### Computed density, lattice parameter c and mean nearest-neighbour distance for crystals of space group R32 that contain indium

The table below lists the density, lattice parameter c and mean nearest-neighbour distance of 6 crystals of space group R32 that contain indium, calculated with PBE in SIESTA 5.4.2.

```
crystal    density (g/cm³)   c (Å)  mean nearest-neighbour distance (Å)
Ta2InCuO6              8.4  14.140                                2.100
Zn5In                  7.2  16.599                                2.662
GaInO3                 6.5  14.139                                2.070
YInO3                  5.9  15.197                                2.210
ScInO3                 5.4  14.647                                2.124
Mg5In                  2.8  15.861                                3.170
```

The lattice parameter c ranges from 14.139 Å for GaInO3 to 16.599 Å for Zn5In. The lattice parameter c and the mean nearest-neighbour distance tend to rise together: where the lattice parameter c is larger, the mean nearest-neighbour distance is mostly larger too. Zn5In and Mg5In run against this tendency. Zn5In has the larger lattice parameter c of the two (16.599 Å and 15.861 Å), while its mean nearest-neighbour distance is smaller (2.662 Å and 3.170 Å).